Volume per atom and density, calculated for crystals of space group Amm2

The table gives volume per atom and density for 14 crystals of space group Amm2, calculated with PBEsol in GPAW 26.7.0.

<table>
<tr><th>crystal</th><th>volume per atom (Å³)</th><th>density (g/cm³)</th></tr>
<tr><td>BaSr3HF7</td><td>16.827</td><td>4.4</td></tr>
<tr><td>Si3Ge2SnC2</td><td>16.338</td><td>4.7</td></tr>
<tr><td>HfV3Si8</td><td>13.645</td><td>5.6</td></tr>
<tr><td>Ti4Cr4CN7</td><td>8.994</td><td>5.9</td></tr>
<tr><td>Rb2KTa3B2O12</td><td>13.316</td><td>6.0</td></tr>
<tr><td>ZrPtSi4</td><td>15.235</td><td>7.2</td></tr>
<tr><td>SrTaNb2O6</td><td>12.536</td><td>7.3</td></tr>
<tr><td>Zn3Ga2Cd3</td><td>17.902</td><td>7.8</td></tr>
<tr><td>BaSrHf2O6</td><td>13.984</td><td>8.0</td></tr>
<tr><td>NiPd5Ge3</td><td>14.263</td><td>10.5</td></tr>
<tr><td>La2Zn3Pt3</td><td>19.600</td><td>11.2</td></tr>
<tr><td>La2Cd3Pt3</td><td>21.987</td><td>11.3</td></tr>
<tr><td>Mn3W3B4</td><td>9.985</td><td>12.6</td></tr>
<tr><td>Zn3Pt10Sn3</td><td>15.654</td><td>16.6</td></tr>
</table>

Density ranges from 4.4 g/cm³ for BaSr3HF7 to 16.6 g/cm³ for Zn3Pt10Sn3. Across these crystals, volume per atom and density appear unrelated.

Density is the mean atomic mass divided by the volume per atom. With mass in u and volume in Å³, multiplying by 1.6605 gives g/cm³. For the 4 crystals that contain platinum, the density averages 11.6 g/cm³. The remaining crystals average 7.3 g/cm³.